Computed band gap, effective electron mass and effective hole mass for crystals that contain aluminium

Calculations with PBE, carried out in GPAW, provided the band gap, effective electron mass and effective hole mass of the 10 crystals that contain aluminium given in the table. Prior to these calculations, all structures had been relaxed with PBEsol. Mean atomic masses were obtained from the chemical formulas rather than from the calculations.

```
crystal              band gap (eV)  electron mass (mₑ)  mean atomic mass (u)  hole mass (mₑ)
AlGa2SbAs2 (Pmn2_1)           0.61               0.048                    73            0.11
Al3Ga2Sb2As3 (Cm)             0.91               0.248                    69            0.16
Al6Sb3As2P (Cm)               0.46               0.121                    59            0.21
AlGa2InP4 (Pm)                1.26               0.149                    51            0.24
AlInS3 (R3c)                  1.66               0.145                    48            0.67
Sc2AlBiO6 (Cm)                1.82               1.065                    42            1.23
LuAl2GaO6 (R3)                3.97               0.366                    39            3.09
La2YAl3O9 (Cmmm)              3.30               0.526                    39            0.85
YAlGa2O6 (R3)                 3.33               0.342                    35            2.45
Sc3AlO6 (Cm)                  3.74               1.614                    26            2.36
```

Where the effective hole mass is larger, the band gap is mostly larger too. Counter to this tendency, the band gap of Al6Sb3As2P (0.46 eV) is smaller than that of AlGa2SbAs2 (0.61 eV), even though the effective hole mass of Al6Sb3As2P is larger (0.21 mₑ vs 0.11 mₑ).

Among the crystals in the table, 5 contain oxygen. Their mean effective hole mass is 2.00 mₑ, while that of the others is 0.28 mₑ. The effective hole mass is largest for LuAl2GaO6 (3.09 mₑ) and smallest for AlGa2SbAs2 (0.11 mₑ).